Computed maximum zone-centre phonon frequency without LO shift, minimum optical phonon frequency, mean nearest-neighbour distance and density across crystals of space group Cmmm that contain chlorine

This table collects calculated maximum zone-centre phonon frequency without LO shift, minimum optical phonon frequency, mean nearest-neighbour distance and density for 9 crystals of space group Cmmm that contain chlorine, obtained with PET-MAD-S 1.6 in UPET 0.3.1.

| crystal | max. phonon at Γ, no LO shift (cm⁻¹) | min. optical phonon at Γ (cm⁻¹) | mean nearest-neighbour distance (Å) | density (g/cm³) |
|---|---|---|---|---|
| KAl2TlCl8 | 382.2 | -66.9 | 2.511 | 3.092 |
| InTl2Cl3 | 129.0 | -39.3 | 3.305 | 6.205 |
| Mg2AlTlCl8 | 510.6 | -43.6 | 2.372 | 2.858 |
| Na6ICl5 | 254.4 | 47.1 | 2.796 | 2.543 |
| SnBrCl | 217.3 | -33.6 | 2.882 | 3.804 |
| In4Br3Cl | 112.2 | -35.6 | 3.374 | 5.000 |
| CaBrCl | 235.4 | 10.3 | 2.793 | 2.773 |
| K4Br3Cl | 158.2 | -50.6 | 3.377 | 2.946 |
| Cs4Br3Cl | 114.0 | 37.8 | 3.672 | 4.283 |

Of all entries, Cs4Br3Cl has the largest mean nearest-neighbour distance, 3.672 Å, and Mg2AlTlCl8 the smallest, 2.372 Å. Where the mean nearest-neighbour distance is larger, the maximum zone-centre phonon frequency without LO shift is usually lower. Against this tendency, Na6ICl5 combines a larger mean nearest-neighbour distance than CaBrCl (2.796 Å against 2.793 Å) with a maximum zone-centre phonon frequency without LO shift that is higher (254.4 cm⁻¹ against 235.4 cm⁻¹). Imaginary frequencies are reported here as negative values. A structure with at least one of them is not stable in the form that was calculated.